VASP 6.6.1 was used to compute the volume per atom, Poisson's ratio and refractive index of 11 crystals of space group Pm-3m that contain sulfur with PBE. The table collects the results.

```
crystal,volume per atom (Å³),Poisson's ratio,long-wavelength refractive index
Rb8Se3S,43.46,0.29,1.8
Rb8SeS3,41.19,0.29,1.8
K8SeS3,35.70,0.28,1.8
Ba4SeS3,34.14,0.25,2.2
BaSr3S4,29.46,0.24,2.2
Sr4SeS3,28.72,0.23,2.2
Na8S3O,21.29,0.27,1.9
Li8Se3S,17.37,0.19,2.1
Na8SO3,16.81,0.26,1.9
Ca4SO3,16.78,0.21,2.1
Li8SeS3,16.07,0.18,2.0
```

As a rule, the Poisson's ratio goes up with the volume per atom. It is a tendency, not a law. Sr4SeS3 and Na8SO3 go against the trend. The volume per atom is 28.72 Å³ for Sr4SeS3 and 16.81 Å³ for Na8SO3. But the Poisson's ratio is 0.23 for Sr4SeS3 and 0.26 for Na8SO3, so it is lower for Sr4SeS3. On average, the volume per atom is 18.29 Å³ for the 3 crystals that contain oxygen, and 30.76 Å³ for the others.